The formation energy, density and mean nearest-neighbour distance of crystals of two elements from calculation

The table lists the calculated formation energy, density and mean nearest-neighbour distance of 14 crystals of two elements, obtained with LDA in VASP 6.6.1.

| crystal | structure | formation energy (eV/atom) | density (g/cm³) | mean nearest-neighbour distance (Å) |
|---|---|---|---|---|
| Al2Pt | I4/mcm | -0.721 | 8.7 | 2.61 |
| ZrTe | NiAs type | -0.966 | 8.0 | 2.88 |
| La3Al | Cu3Au type | -0.203 | 6.5 | 3.42 |
| SiO2 | Fd-3m | -3.125 | 2.0 | 1.60 |
| LaPt5 | P6/mmm | -0.736 | 17.1 | 2.74 |
| Mg2Ni | antifluorite | 0.061 | 3.3 | 2.59 |
| GeC | R-3m | 0.475 | 5.9 | 1.77 |
| BeAl | R-3m | 0.275 | 2.4 | 2.48 |
| Si3N4 | P31c | -1.464 | 3.2 | 1.72 |
| MgF2 | rutile | -3.825 | 3.3 | 1.95 |
| BaSi6 | Cmcm | -0.161 | 3.8 | 2.50 |
| Al5Ga2 | C2/m | 0.013 | 4.0 | 2.78 |
| CrSb2 | Pnnm | 0.163 | 7.8 | 2.63 |
| MnFe3 | C2/m | -0.088 | 9.5 | 2.39 |

The data show no clear connection between the formation energy and the mean nearest-neighbour distance.